## How crystals that contain carbon compare in Debye temperature, Poisson's ratio and volume per atom

Using PET-OMat-S as implemented in UPET 0.3.1, we computed the Debye temperature, Poisson's ratio and volume per atom of 8 crystals that contain carbon, and the table shows them side by side.

| crystal | elastic Debye temperature (K) | Poisson's ratio | volume per atom (Å³) |
|---|---|---|---|
| Zr3CN2 (P2_1/m) | 650 | 0.240 | 12.5 |
| Mg2CdC3N6 (C2/m) | 465 | 0.338 | 12.0 |
| HfTa2NbC4 (C2/m) | 563 | 0.237 | 11.6 |
| TaNbWC3 (Imm2) | 563 | 0.260 | 11.1 |
| TiNb2CN2 (Amm2) | 728 | 0.241 | 10.9 |
| HfTi2Nb2C2N3 (Imm2) | 644 | 0.264 | 10.9 |
| ZrTi2MoC4 (C2/m) | 777 | 0.227 | 10.9 |
| Lu2Fe3NiB4C2 (C222) | 448 | 0.322 | 10.7 |

A higher Debye temperature generally goes with a lower Poisson's ratio here, although individual crystals may not follow it. The rule does not hold for every pair. TiNb2CN2 has a higher Debye temperature than HfTa2NbC4 (728 K against 563 K), yet a higher Poisson's ratio (0.241 against 0.237). At the top stands Mg2CdC3N6, whose Poisson's ratio of 0.338 is the highest in the table. At the other end lies ZrTi2MoC4, at 0.227. Among the 3 crystals that contain titanium, the mean Poisson's ratio is 0.244, compared with 0.279 among the others.